## A computational survey of ionisation energy and band gap in single layers

The table gives the ionisation energy and band gap of 10 single layers, all of which I computed at the optB88-vdW level using CP2K 2026.2. For the crystal structures, I relied on a prior relaxation performed with r2SCAN+D3(BJ).

\begin{tabular}{lrr}
\hline
crystal & ionisation energy (eV) & band gap (eV) \\
\hline
ZrHfSn2S8 & 6.953 & 1.4 \\
HfS2 & 6.769 & 1.4 \\
AgNO2 & 6.526 & 1.1 \\
Ga5InTe6 & 5.118 & 1.4 \\
Sb2S2O & 5.510 & 2.0 \\
ZrHf2Te2S4 & 5.770 & 0.6 \\
InSe & 6.191 & 1.5 \\
ZrHf2Se4S2 & 6.106 & 0.8 \\
BiBr3 & 7.498 & 2.9 \\
SiP & 6.047 & 2.0 \\
\hline
\end{tabular}

Of all entries, BiBr3 has the largest band gap (2.9 eV) and ZrHf2Te2S4 the smallest (0.6 eV). In these data, knowing the ionisation energy of a crystal says little about its band gap.

For ZrHf2Se4S2 and SiP, the band gaps (0.8 eV and 2.0 eV) differ clearly, although the ionisation energies (6.106 eV and 6.047 eV) are nearly the same. The 3 crystals that contain zirconium have a mean band gap of 0.9 eV, against 1.8 eV for the rest.